The table below gives elastic constant C44, shear modulus, volume per atom and elastic constant C13 for 14 crystals of space group P3m1. All values were obtained from PET-OMAD-S calculations carried out in UPET 0.3.1.

```json
[
  {"crystal": "CuBSe2", "C44 (GPa)": 39.77, "shear modulus (GPa)": 23.63, "volume per atom (Å³)": 17.1, "C13 (GPa)": 58.05},
  {"crystal": "GaAgTeSe", "C44 (GPa)": 12.20, "shear modulus (GPa)": 13.16, "volume per atom (Å³)": 22.1, "C13 (GPa)": 55.34},
  {"crystal": "Ru3Mo2", "C44 (GPa)": 12.43, "shear modulus (GPa)": 34.46, "volume per atom (Å³)": 14.1, "C13 (GPa)": 182.75},
  {"crystal": "ZrVWC3", "C44 (GPa)": 205.50, "shear modulus (GPa)": 170.87, "volume per atom (Å³)": 10.5, "C13 (GPa)": 192.82},
  {"crystal": "GaIn2Te2Se", "C44 (GPa)": 20.28, "shear modulus (GPa)": 18.51, "volume per atom (Å³)": 26.1, "C13 (GPa)": 35.74},
  {"crystal": "ZrNb2CN2", "C44 (GPa)": 171.62, "shear modulus (GPa)": 131.42, "volume per atom (Å³)": 11.1, "C13 (GPa)": 208.99},
  {"crystal": "Ga2InBiAs2", "C44 (GPa)": 21.66, "shear modulus (GPa)": 23.72, "volume per atom (Å³)": 27.4, "C13 (GPa)": 29.42},
  {"crystal": "Si2Sn", "C44 (GPa)": 28.59, "shear modulus (GPa)": 32.91, "volume per atom (Å³)": 24.4, "C13 (GPa)": 35.98},
  {"crystal": "In6Sb2AsP3", "C44 (GPa)": 20.63, "shear modulus (GPa)": 22.60, "volume per atom (Å³)": 28.8, "C13 (GPa)": 32.88},
  {"crystal": "PdPtSbAs", "C44 (GPa)": 11.21, "shear modulus (GPa)": 17.82, "volume per atom (Å³)": 19.0, "C13 (GPa)": 110.76},
  {"crystal": "TiTaNbN3", "C44 (GPa)": 187.63, "shear modulus (GPa)": 129.92, "volume per atom (Å³)": 10.1, "C13 (GPa)": 249.50},
  {"crystal": "Ti8VAlC3N3", "C44 (GPa)": 68.32, "shear modulus (GPa)": 90.85, "volume per atom (Å³)": 11.3, "C13 (GPa)": 101.78},
  {"crystal": "In8Sb4AsP3", "C44 (GPa)": 18.30, "shear modulus (GPa)": 21.27, "volume per atom (Å³)": 30.2, "C13 (GPa)": 27.15},
  {"crystal": "AlW2N3", "C44 (GPa)": 53.00, "shear modulus (GPa)": 68.01, "volume per atom (Å³)": 11.2, "C13 (GPa)": 197.96}
]
```

The elastic constant C13 and the volume per atom broadly move in opposite directions: a higher elastic constant C13 usually goes with a smaller volume per atom. Compared with Ti8VAlC3N3, Ru3Mo2 has a higher elastic constant C13 (182.75 GPa versus 101.78 GPa) but a volume per atom that is larger (14.1 Å³ versus 11.3 Å³), contrary to the general tendency. The largest volume per atom in the table belongs to In8Sb4AsP3 (30.2 Å³), and the smallest to TiTaNbN3 (10.1 Å³).